**Minimum direct gaps of crystals of three elements**

We look at 10 crystals of three elements. The table gives their minimum direct gaps. The values were calculated in VASP with PBE. The atomic positions and cells had already been relaxed with PBEsol. The mean atomic mass was worked out from the formula. It is not a result of the calculations.

```
crystal,mean atomic mass (u),minimum direct gap (eV)
Na2HCl (R-3m),20.61,4.169
ZrGeTe4 (Cmc2_1),112.38,0.273
BaCu2S2 (I4/mmm),65.71,0.493
Sc3Al2N5 (R-3m),25.89,1.518
LuYO3 (R3c),62.37,4.673
BaNaP (P-62m),63.76,0.813
ScAlN2 (R-3m),24.99,2.575
Rb5PI2 (P4/mmm),89.01,0.791
ScCuF4 (R-3m),30.75,0.883
Ge2CO6 (C222),28.14,3.499
```

Of all the crystals, LuYO3 has the largest minimum direct gap. It is 4.673 eV. At the other end stands ZrGeTe4, with 0.273 eV. Crystals with a larger minimum direct gap mostly have a lower mean atomic mass. The trend has exceptions. One is LuYO3. Its minimum direct gap is 4.673 eV, above the 1.518 eV of Sc3Al2N5. But its mean atomic mass, 62.37 u, is higher than the 25.89 u of Sc3Al2N5.